**Volume per atom and density of crystals of space group Pnma**

For 13 crystals of space group Pnma, the table gives the volume per atom and density. These are calculated values, obtained with PET-MAD-S 1.6 in UPET. Note the difference in origin: the mean atomic mass follows from the formula, while the other values were calculated.

\begin{tabular}{lrrr}
\hline
crystal & volume per atom (Å³) & density (g/cm³) & mean atomic mass (u) \\
\hline
Al2SiO5 & 10.40 & 3.24 & 20.3 \\
CdSnO3 & 12.12 & 7.65 & 55.8 \\
CoAs & 13.11 & 8.48 & 66.9 \\
LaYO3 & 15.27 & 6.00 & 55.2 \\
MoAs & 16.36 & 8.67 & 85.4 \\
CuSbSe2 & 24.19 & 5.89 & 85.8 \\
SnS & 25.34 & 4.94 & 75.4 \\
LaSi & 25.48 & 5.44 & 83.5 \\
BaSi2 & 29.38 & 3.64 & 64.5 \\
Sr2Si & 33.35 & 3.37 & 67.8 \\
BiSeI & 34.99 & 6.56 & 138.3 \\
Cs2ZnBr4 & 38.34 & 4.03 & 93.0 \\
RbBaI3 & 47.23 & 4.24 & 120.7 \\
\hline
\end{tabular}

- The volume per atom is largest for RbBaI3, at 47.23 Å³, and smallest for Al2SiO5, at 10.40 Å³.
- On the whole, the mean atomic mass is higher where the volume per atom is larger, although this is a tendency and not a strict rule.
- BaSi2 and MoAs go against this. Although BaSi2 has the larger volume per atom of the two (29.38 Å³ and 16.36 Å³), its mean atomic mass of 64.5 u is lower than the 85.4 u of MoAs.
- If we take the 3 crystals that contain oxygen, their volume per atom averages 12.60 Å³. For the rest of the table the average is 28.78 Å³.